### Crystals that contain tantalum compared by formation energy, minimum direct gap, volume per atom and effective electron mass

This table holds formation energy, minimum direct gap, volume per atom and effective electron mass for 12 crystals that contain tantalum. The values come from SCAN calculations in VASP 6.6.1.

```
crystal            formation energy (eV/atom)  minimum direct gap (eV)  volume per atom (Å³)  electron mass (mₑ)
TaAu3Te2S2 (Cmm2)                     −0.3838                      1.3                 27.06                 0.2
TaPb2BiO6 (C2/m)                      −1.8982                      2.5                 14.85                 0.5
LaTaSn2O6 (Fm-3m)                     −2.2250                      1.5                 15.78                 0.3
CaTaNO2 (P4mm)                        −2.6100                      2.7                 13.38                 0.6
BaTaNO2 (P4mm)                        −2.6415                      2.0                 14.28                 0.5
SrTaNO2 (P4mm)                        −2.6596                      1.9                 13.50                 0.5
Ca2TaBiO6 (C2/m)                      −2.7556                      2.8                 13.88                 0.5
Ba2TaBiO6 (C2/m)                      −2.7965                      2.8                 15.70                 0.5
LuTa2AlO8 (P2)                        −3.3457                      4.4                 11.22                 2.5
LuTaO4 (P2_1)                         −3.4837                      3.8                 11.52                 1.8
LaLuTa2O8 (P2)                        −3.5436                      4.7                 12.78                 1.8
LuYTa2O8 (P2)                         −3.5844                      4.9                 11.97                 1.8
```

Crystals with a higher formation energy mostly have a smaller minimum direct gap. Compare TaPb2BiO6 and SrTaNO2: the formation energy is −1.8982 eV/atom against −2.6596 eV/atom, the minimum direct gap 2.5 eV against 1.9 eV, so TaPb2BiO6 combines a higher formation energy with a minimum direct gap that is larger. Series with one element replaced down its group: CaTaNO2 −2.6100 eV/atom, SrTaNO2 −2.6596 eV/atom, BaTaNO2 −2.6415 eV/atom. The formation energy does not change monotonically. The highest formation energy belongs to TaAu3Te2S2, the lowest to LuYTa2O8. The formation energy averages −3.4893 eV/atom over the 4 crystals that contain lutetium and −2.2463 eV/atom over all others.